Computed Poisson's ratio, Young's modulus and minimum optical phonon frequency for a set of crystals that contain silver

The table lists the Poisson's ratio, Young's modulus and minimum optical phonon frequency of 17 crystals that contain silver, calculated with SevenNet-0 in SevenNet 0.13.0.

\begin{tabular}{lrrrr}
\hline
crystal & structure & Poisson's ratio & Young's modulus (GPa) & min. optical phonon at Γ (cm⁻¹) \\
\hline
YAgTeO & R3m & 0.4222 & 20 & 77 \\
SrAgSCl & P4/nmm & 0.4031 & 22 & 25 \\
Ag2PdSn & Pm & 0.4147 & 40 & 32 \\
ScAgS2 & P3m1 & 0.3781 & 45 & 42 \\
In2CuAg4Pd & Pmm2 & 0.4198 & 46 & 43 \\
MgAg & R-3m & 0.3575 & 46 & 124 \\
TiAl2Ag & I-4m2 & 0.4143 & 47 & 111 \\
MgAg & P3m1 & 0.3582 & 47 & 19 \\
Ni3Ag2PdSn2 & Pm & 0.4203 & 58 & 65 \\
LuNiAg2O4 & C2/m & 0.3933 & 65 & 46 \\
Cu4Ag5 & I4/mmm & 0.3886 & 69 & 52 \\
LuAg2RuO4 & C2/m & 0.3948 & 79 & 61 \\
Li3AgO3 & P4\_2/mnm & 0.2971 & 80 & 72 \\
AgAuPt2 & Pmm2 & 0.4132 & 90 & 45 \\
Cu2AgPt & P2/m & 0.3681 & 117 & 16 \\
AlAgO2 & R-3m & 0.3447 & 138 & 89 \\
Co3Ni4Ag & P2/m & 0.3509 & 166 & 88 \\
\hline
\end{tabular}

Knowing the minimum optical phonon frequency of a crystal in this table says little about its Young's modulus. Minimum optical phonon frequency ranges from 16 cm⁻¹ for Cu2AgPt to 124 cm⁻¹ for MgAg (R-3m).